Lattice parameter c and elastic constant C44 for crystals with the hcp structure

This table holds 8 crystals with the hcp structure. Its columns give the lattice parameter c and elastic constant C44. All values came from PET-OMAD-S calculations in UPET.

| crystal | c (Å) | C44 (GPa) |
|---|---|---|
| Pd | 4.5589 | 28.78 |
| Lu | 5.4471 | 22.01 |
| Re | 4.4420 | 132.55 |
| Sc | 5.0767 | 25.98 |
| Be | 3.5511 | 147.88 |
| Li | 4.9704 | 4.72 |
| Rh | 4.3375 | 104.25 |
| Tc | 4.3606 | 114.22 |

Lattice parameter c and elastic constant C44 tended to move in opposite directions. A larger lattice parameter c usually came with a lower elastic constant C44. An exception appeared with Re. Its lattice parameter c of 4.4420 Å exceeded the 4.3375 Å of Rh. Its elastic constant C44 of 132.55 GPa was nonetheless higher than that of Rh, which was 104.25 GPa. The elastic constant C44 was highest for Be (147.88 GPa) and lowest for Li (4.72 GPa).